For 10 films with (110) faces we computed the density of states near the Fermi level and work function with AM05 in SIESTA 5.4.2, and the results are collected in the table. The crystal structures were relaxed beforehand with PBEsol, a different method from the one used for these values.

```
crystal       crystal structure    film  DOS within 0.2 eV of the Fermi level (states/eV per atom)  work function (eV)
HfTi2N3(110)             I4/mmm   6.5 Å                                                      0.354                2.44
ScN(110)              rock salt  11.1 Å                                                      0.071                2.67
Nb2W3(110)                 C2/m  12.8 Å                                                      0.656                3.85
TiVSi4(110)                F222   6.0 Å                                                      0.820                4.01
FeNi(110)                P4/mmm   5.2 Å                                                      1.010                4.30
MnInNi2(110)            Heusler   6.3 Å                                                      0.674                4.32
CoGe(110)             CsCl type   6.1 Å                                                      0.842                4.54
CoNiW2(110)                Pmmm   6.4 Å                                                      1.102                4.76
LaB6(110)                 Pm-3m   8.8 Å                                                      0.302                4.83
WMoSi4(110)                C2/m  11.8 Å                                                      0.430                4.88
```

Taken side by side, the density of states near the Fermi level and the work function of these crystals scatter without a clear pattern. Among these crystals, HfTi2N3(110) has the smallest work function, 2.44 eV, while WMoSi4(110) has the largest work function, 4.88 eV.